### Work function and density of states near the Fermi level for a set of films with (001) faces

Here you find 7 films with (001) faces. For each of them, the work function and density of states near the Fermi level were calculated with r2SCAN+D3(BJ) in GPAW, and the table shows the results. The structures used here come from an earlier relaxation with PBEsol, not with the method of the present calculations.

| crystal | crystal structure | film | work function (eV) | DOS within 0.2 eV of the Fermi level (states/eV per atom) |
|---|---|---|---|---|
| CaBi2(001) | Cmcm | 4.5 Å | 3.760 | 0.8 |
| AlCu(001) | – | 7 Å, Al at the surface | 4.496 | 0.5 |
| GaIn2(001) | I4/mmm | 18.9 Å | 4.161 | 0.4 |
| Al2Cu(001) | Immm | 4.1 Å | 4.457 | 0.3 |
| Cu(001) | fcc | 3.6 Å | 4.745 | 0.3 |
| Li9Al4(001) | C2/m | 5.2 Å | 2.839 | 0.3 |
| CuSn(001) | – | 7 Å, Sn at the surface | 3.811 | 0.3 |

No clear connection between the density of states near the Fermi level and the work function can be seen in this table. The 4 crystals that contain copper have a mean work function of 4.377 eV, the others one of 3.587 eV.